Calculated values of the density, density of states near the Fermi level, volume per atom and formation energy are presented for 14 crystals that contain silicon. The calculations were carried out with the unnamed plane-wave code at the rVV10 level. Calculations of this sort leave open whether every crystal here can be made, and some remain purely theoretical.

```
crystal      structure  density (g/cm³)  DOS within 0.2 eV of the Fermi level (states/eV per atom)  volume per atom (Å³)  formation energy (eV/atom)
ZnSiGe2O5         P3m1            4.414                                                        0.1                 13.32                       -1.41
SiSBr2            C2/m            3.439                                                        0.3                 26.55                       -0.29
Si3GeSnC3         P3m1            4.407                                                        0.2                 14.68                        0.01
Si3SnPbC3         P3m1            5.924                                                        0.2                 15.63                        0.01
CdSiP2            P3m1            3.735                                                        0.4                 22.50                        0.01
ZrSi4Ge2C3        P3m1            4.217                                                        0.3                 15.16                        0.07
Si2GeSnC2         P3m1            4.689                                                        0.3                 16.03                        0.09
Si4Ge2PbC3        P3m1            5.261                                                        0.2                 15.81                        0.16
ZrSi3Ge2C2        P3m1            4.571                                                        0.3                 15.65                        0.16
Si3Ge2SnC2        P3m1            4.624                                                        0.2                 16.71                        0.21
SiSnTe          P4/nmm            5.714                                                        0.5                 26.58                        0.22
Si3Sn2Pb2C3       P3m1            6.721                                                        0.4                 19.08                        0.36
SiSn3C2           P3m1            5.709                                                        0.3                 19.79                        0.43
TaSi2C3           P3m1            6.694                                                        0.3                 11.29                        0.49
```

On the whole, the data show a positive tendency, with a higher density mostly found alongside a higher formation energy. One exception is Si3Ge2SnC2 relative to Si3SnPbC3. The formation energy is 0.21 eV/atom for Si3Ge2SnC2 and 0.01 eV/atom for Si3SnPbC3, but the density of Si3Ge2SnC2, 4.624 g/cm³, is lower than the 5.924 g/cm³ of Si3SnPbC3. The 3 crystals that contain lead have a mean density of 5.969 g/cm³, compared with 4.747 g/cm³ for the remainder.